**Density, band gap and lattice parameter a for a set of crystals of space group I-42m that contain silicon**

For 6 crystals of space group I-42m that contain silicon, the density, band gap and lattice parameter a were calculated with PBE, using Quantum ESPRESSO, and the results are collected in the following table.

\begin{tabular}{lrrr}
\hline
crystal & density (g/cm³) & band gap (eV) & a (Å) \\
\hline
Si7Ge & 2.687 & 0.5 & 5.50 \\
Si7Sn & 2.970 & 0.5 & 5.61 \\
Si7Pb & 3.734 & 0.0 & 5.64 \\
Ba6SiGeO10 & 5.693 & 3.2 & 7.40 \\
Cu2HgSiTe4 & 6.211 & 0.0 & 6.23 \\
La4MnFeRu2Si4 & 6.442 & 0.0 & 5.89 \\
\hline
\end{tabular}

On the whole, a larger lattice parameter a is accompanied by a higher density, though some exceptions occur. Exceptions do occur. For Ba6SiGeO10, a lattice parameter a of 7.40 Å is found together with a density of 5.693 g/cm³, and for La4MnFeRu2Si4, a lattice parameter a of 5.89 Å together with a density of 6.442 g/cm³. Thus Ba6SiGeO10 has the larger lattice parameter a, but its density is lower. Of the crystals listed, Ba6SiGeO10 has the largest lattice parameter a (7.40 Å), while Si7Ge has the smallest lattice parameter a (5.50 Å). Along Si7Ge 5.50 Å, Si7Sn 5.61 Å, Si7Pb 5.64 Å, where one element moves down its group while the rest is kept fixed, the lattice parameter a increases steadily.

It is known that PBE tends to give slightly larger volumes than measured. The densities are correspondingly slightly too low.